### Calculated maximum gap near the Fermi level, outward shift of the neighbours and maximum shift of a host atom of selenium vacancies

r2SCAN calculations in VASP 6.6.1 give the maximum gap near the Fermi level, outward shift of the neighbours and maximum shift of a host atom of the 7 selenium vacancies listed here.

| crystal | crystal structure | defect | max. gap near the Fermi level (eV) | mean outward shift of neighbours (Å) | max. shift of a host atom (Å) |
|---|---|---|---|---|---|
| Sn4Se5S3 | Cm | Se vacancy (site 1 of 3), cell of 23 atoms | 0.408 | 0.05 | 0.56 |
| GaSe | – | Se vacancy, sheet, cell of 35 atoms | 1.058 | -0.25 | 0.30 |
| Cd2TeSe | C222 | Se vacancy (site 2 of 2), cell of 23 atoms | 1.253 | -0.25 | 0.86 |
| Cd2SeS | R3m | Se vacancy (site 1 of 2), cell of 31 atoms | 1.384 | -0.30 | 0.71 |
| HfSeS | – | Se vacancy, sheet, cell of 35 atoms | 1.439 | 0.39 | 0.40 |
| CdSe | zinc blende | Se vacancy, cell of 31 atoms | 1.782 | -0.47 | 0.47 |
| MgZn3CdSe5 | Imm2 | Se vacancy (site 5 of 5), cell of 29 atoms | 1.812 | -0.06 | 0.80 |

The Se vacancy in Cd2TeSe has the largest maximum shift of a host atom, 0.86 Å, and the Se vacancy in GaSe the smallest, 0.30 Å. In this table, maximum shift of a host atom and maximum gap near the Fermi level show no clear relation. The mean maximum shift of a host atom is 0.71 Å among the 4 crystals that contain cadmium and 0.42 Å among the rest.